Table of electron affinity and band gap for films with (10-10) faces

The table lists 11 films with (10-10) faces together with their electron affinity and band gap, calculated with HSE06 in the unnamed plane-wave code. The crystal structures had previously been relaxed with PBEsol.

```
crystal,crystal structure,film,electron affinity (eV),band gap (eV)
Sr3P2(10-10),P-3m1,17.6 Å,3.24,0.488
Sc2InN3(10-10),P-3m1,11.2 Å,3.18,0.818
In6PN5(10-10),P31m,16.4 Å,4.42,1.010
CdO(10-10),wurtzite,15.7 Å,5.20,1.175
Al4SbAs3(10-10),–,"14 Å, Sb at the surface",3.61,1.200
Al2Ga3InSb6(10-10),P31m,19.7 Å,3.73,1.208
Al4As3N(10-10),–,"14 Å, N at the surface",3.51,1.628
AlAs(10-10),–,"14 Å, As at the surface",3.70,2.114
Al4As3P(10-10),–,"14 Å, P at the surface",3.72,2.243
CrF3(10-10),R-3c,7.1 Å,5.21,3.244
SiC(10-10),wurtzite,"10.7 Å, H-capped",1.87,3.686
```

The largest electron affinity in the table belongs to CrF3(10-10), with 5.21 eV, and the smallest to SiC(10-10), with 1.87 eV. For the crystals in the table, the band gap does not follow the electron affinity in any evident way. A similar electron affinity does not imply a similar band gap. For CdO(10-10) and CrF3(10-10) the electron affinity is 5.20 eV and 5.21 eV, while the band gap is 1.175 eV and 3.244 eV.